The table below lists the density, volume per atom and formation energy of 10 crystals of space group Pm that contain arsenic, all calculated with PBEsol in VASP.

```
crystal       density (g/cm³)  volume per atom (Å³)  formation energy (eV/atom)
GaInAs2                 5.470                 25.38                      −0.226
AlGaIn6As8              5.352                 26.86                      −0.211
In2AsP                  5.200                 26.79                      −0.193
Al2Ga3In3As8            5.074                 24.69                      −0.277
AlGa2InAs4              5.018                 24.03                      −0.286
Al3In3Sb5As             5.005                 30.67                      −0.109
AlInSbAs                4.920                 28.56                      −0.163
Ga2AsP                  4.774                 21.33                      −0.351
Al2AsN                  3.753                 15.81                      −0.609
Al2AsP                  3.064                 21.66                      −0.497
```

There is a general tendency in the table for a larger volume per atom to go along with a higher formation energy. Compare AlGaIn6As8 and In2AsP: the volume per atom is larger for AlGaIn6As8 (26.86 Å³, against 26.79 Å³), while the formation energy is lower (−0.211 eV/atom, against −0.193 eV/atom). Along Al2AsP 21.66 Å³, Ga2AsP 21.33 Å³, In2AsP 26.79 Å³, which differ only in one element from the same group, the volume per atom neither rises nor falls all the way through. Of all the crystals in the table, Al3In3Sb5As has the largest volume per atom, at 30.67 Å³, and Al2AsN has the smallest, at 15.81 Å³.